Crystals of space group P6/mmm and their densities of states near the Fermi level

The following table gives the densities of states near the Fermi level of 14 crystals of space group P6/mmm, as calculated with HSE06 in the unnamed plane-wave code. The crystal structures had been relaxed beforehand with r2SCAN. Values of the mean atomic mass were taken from the chemical formula and did not come from the calculations.

\begin{tabular}{lrr}
\hline
crystal & mean atomic mass (u) & DOS within 0.2 eV of the Fermi level (states/eV per atom) \\
\hline
YPt6B2 & 142.33 & 0.226 \\
SrPt6B2 & 142.19 & 0.205 \\
Ni3AuSn2 & 101.74 & 0.407 \\
In2Ni3Au & 100.45 & 0.490 \\
In2Ni3Sb & 87.91 & 0.440 \\
In2Ni3Sn & 87.40 & 0.380 \\
FeSn & 87.28 & 0.313 \\
Nb4Cu3 & 80.32 & 0.698 \\
Ni3CuSn2 & 79.51 & 0.316 \\
BaSi2 & 64.50 & 0.518 \\
Ti & 47.87 & 0.476 \\
ZrB2 & 37.61 & 0.096 \\
VB2 & 24.19 & 0.306 \\
AlB2 & 16.20 & 0.109 \\
\hline
\end{tabular}

The density of states near the Fermi level ranged from 0.096 states/eV per atom for ZrB2 to 0.698 states/eV per atom for Nb4Cu3. For these crystals, the mean atomic mass was not a useful guide to the density of states near the Fermi level, as the two showed no clear relation. The 5 crystals that contain boron had a mean density of states near the Fermi level of 0.188 states/eV per atom, against 0.449 states/eV per atom for the others. The crystals Nb4Cu3 and Ni3CuSn2 had nearly the same mean atomic mass (80.32 u and 79.51 u) but clearly different values of density of states near the Fermi level (0.698 states/eV per atom and 0.316 states/eV per atom).